### Net spin moment per atom and formation energy in crystals that contain sulfur

I calculated the net spin moment per atom and formation energy of 16 crystals that contain sulfur with PBEsol, using VASP 6.6.1, and the table lists the results.

| crystal | structure | net moment per atom (μB) | formation energy (eV/atom) |
|---|---|---|---|
| Sr2CoCu2S2O2 | I4/mmm | 0.2 | −1.4132 |
| NaVS2 | R3m | 0.5 | −1.0284 |
| TiCrCuS4 | Ima2 | 0.4 | −0.9501 |
| BaMoS3 | P6_3/mmc | 0.3 | −1.2330 |
| LiVSeS | Cm | 0.0 | −1.0378 |
| Eu3SO2 | P-3m1 | 3.5 | −2.6675 |
| Fe2SO | R-3m | 1.6 | −0.4420 |
| MnCr2S4 | C2/m | 0.2 | −0.6979 |
| ZrHfVS6 | P3m1 | 0.2 | −1.0654 |
| EuVS4 | I4_1/amd | 1.0 | −1.0983 |
| LiVGaS4 | Imma | 0.1 | −0.8411 |
| Cr2NiS4 | spinel | 0.6 | −0.6758 |
| Sr2CrHgS4 | P4/mmm | 0.0 | −1.1238 |
| CrGe2SeS2 | Immm | 0.7 | −0.2535 |
| Sc2MnS3 | Immm | 0.7 | −1.4895 |
| MgMnSeS | R3m | 1.2 | −0.8384 |

A mean net spin moment per atom of 1.8 μB for the 3 crystals that contain oxygen stands against a mean of 0.5 μB for all others. I find no clear connection between net spin moment per atom and formation energy among these crystals.